**Band gaps of crystals that contain germanium**

For 11 crystals that contain germanium we computed the band gaps with optB86b-vdW in VASP, and the results are collected in the table. We did not relax the structures with the same method. They had been relaxed with r2SCAN+rVV10 before these calculations. The mean atomic mass is included for reference and is simply worked out from the formula of each crystal.

| crystal | structure | mean atomic mass (u) | band gap (eV) |
|---|---|---|---|
| GeBiSbTe4 | R3m | 130.5 | 0.5 |
| HfTi2GeSe8 | Pmm2 | 81.6 | 0.0 |
| ScGeSbSe4 | R3m | 79.3 | 0.2 |
| Ge7SnSe8 | Cm | 78.7 | 0.8 |
| GeSb2S4 | R-3m | 63.5 | 0.0 |
| GeSnPb2F8 | P4mm | 63.1 | 3.5 |
| GeSnS3 | P2_1/c | 57.5 | 1.4 |
| HfTi2GeS8 | Pmm2 | 50.3 | 0.2 |
| Sr2GeSnF8 | P4mm | 43.2 | 3.8 |
| HfTi2GeO8 | Pmm2 | 39.6 | 2.3 |
| Ca2GeSnF8 | P4mm | 35.3 | 3.8 |

Crystals with a higher mean atomic mass tend to have a smaller band gap, though this is not a strict rule. The tendency does not hold for GeBiSbTe4 and GeSb2S4. The mean atomic mass of GeBiSbTe4 is higher, 130.5 u compared with 63.5 u, but its band gap, 0.5 eV, is larger than that of GeSb2S4, 0.0 eV. Ge7SnSe8 and HfTi2GeS8 do not follow the tendency either. With 78.7 u for Ge7SnSe8 and 50.3 u for HfTi2GeS8, the mean atomic mass is higher for Ge7SnSe8, while the band gap is larger for Ge7SnSe8, at 0.8 eV against 0.2 eV.